Calculations with PBEsol in Quantum ESPRESSO supply the phonon-limited hole mobility at 300 K, minimum direct gap, volume per atom and longitudinal speed of sound of the 7 crystals that contain phosphorus gathered in the following table. Mobilities combine HSE06 bands (VASP) with GGA electron–phonon couplings (Quantum ESPRESSO).

```
crystal,structure,hole mobility at 300 K (cm²/(V s)),minimum direct gap (eV),volume per atom (Å³),longitudinal speed of sound (km/s)
B3P2N,Imm2,921.49,0.900,9.5,12.1
AlBP2,R3m,275.05,1.450,15.8,8.8
GaBSbP,P3m1,1829.46,0.838,18.9,5.9
InBSbP,P3m1,706.99,0.486,21.4,5.1
Al2AsP,P3m1,237.50,1.851,21.6,6.6
Al2AsP,P-4m2,149.62,1.316,21.6,6.7
InP,wurtzite,138.13,0.624,25.3,4.8
```

Crystals with a higher longitudinal speed of sound mostly have a smaller volume per atom. For Al2AsP (P-4m2), the longitudinal speed of sound of 6.7 km/s exceeds the 5.9 km/s of GaBSbP, yet its volume per atom is larger, 21.6 Å³ against 18.9 Å³, contrary to the trend. Across the table, the longitudinal speed of sound is highest for B3P2N (12.1 km/s) and lowest for InP (4.8 km/s).